## Minimum direct gaps for a set of crystals of space group R3m

For 7 crystals of space group R3m, we calculated the minimum direct gaps with LDA as implemented in CP2K 2026.2. All structures were first relaxed with PBEsol, a method other than the one used here. The calculations do not provide the mean atomic mass. It is obtained from the formula of each crystal.

```
crystal    minimum direct gap (eV)  mean atomic mass (u)
AlGaB3N5                     3.451                  19.9
Al3In2P5                     1.386                  46.5
Al3In2N5                     1.064                  38.1
ZrSiC2                       0.952                  35.8
Zn4CdSe5                     0.663                  76.9
Al3In2As5                    0.578                  68.5
Al3In2Sb5                    0.506                  91.9
```

The minimum direct gap is largest for AlGaB3N5 and smallest for Al3In2Sb5. In most cases, the crystals with the higher mean atomic mass have the smaller minimum direct gap. A departure from this pattern appears for Al3In2P5 and ZrSiC2. The mean atomic mass is higher for Al3In2P5 (46.5 u) than for ZrSiC2 (35.8 u), yet the minimum direct gap is larger for Al3In2P5 (1.386 eV) than for ZrSiC2 (0.952 eV).